For 9 crystals of space group R3m, the formation energy, minimum optical phonon frequency and band gap given here were calculated with LDA, using CP2K.

| crystal | formation energy (eV/atom) | min. optical phonon at Γ (cm⁻¹) | band gap (eV) |
|---|---|---|---|
| BiSb3Se6 | −0.254 | 24.3 | 0.000 |
| GaInSb2 | −0.108 | 35.0 | 0.000 |
| GePbAs2 | 0.131 | 37.9 | 0.000 |
| Ga2PBr | −0.344 | 41.4 | 1.050 |
| Ga2SbAs | −0.207 | 51.1 | 0.000 |
| Si3Ge | 0.011 | 94.6 | 0.471 |
| ScInN2 | −1.098 | 107.0 | 1.387 |
| MgSiN2 | −1.119 | 205.1 | 1.661 |
| GaBN2 | −0.809 | 264.1 | 2.844 |

For most pairs of crystals in the table, the one with the larger band gap also has the higher minimum optical phonon frequency. Ga2PBr and Ga2SbAs illustrate that the relation is not strict: Ga2PBr has the larger band gap of the two (1.050 eV against 0.000 eV), yet the lower minimum optical phonon frequency (41.4 cm⁻¹ against 51.1 cm⁻¹). Calculations with LDA typically yield band gaps below the measured ones.